Below are calculated maximum atomic spin moments for 6 crystals of space group P6/mmm. The calculations used PBEsol and ran in SIESTA 5.4.2. A separate method, PBE, was used earlier to relax the crystal structures. The mean atomic mass is not a calculated result. It follows directly from each formula.

| crystal | max. spin moment of an atom (μB) | mean atomic mass (u) |
|---|---|---|
| KCo2Hg9 | 1.36 | 163.52 |
| SrZrNi10 | 0.36 | 63.81 |
| LuNi5 | 0.38 | 78.07 |
| BaZrNi10 | 0.36 | 67.96 |
| FeSn | 2.09 | 87.28 |
| CaZrNi10 | 0.35 | 59.85 |

Crystals with a higher mean atomic mass mostly have a larger maximum atomic spin moment as well. The rule is not strict, though. The tendency does not hold for KCo2Hg9 and FeSn. With 163.52 u against 87.28 u, KCo2Hg9 has the higher mean atomic mass, but with 1.36 μB against 2.09 μB, its maximum atomic spin moment is smaller. FeSn has the largest maximum atomic spin moment in the table, at 2.09 μB. CaZrNi10 has the smallest, at 0.35 μB. The 3 crystals that contain zirconium have a mean maximum atomic spin moment of 0.36 μB. The others average 1.28 μB.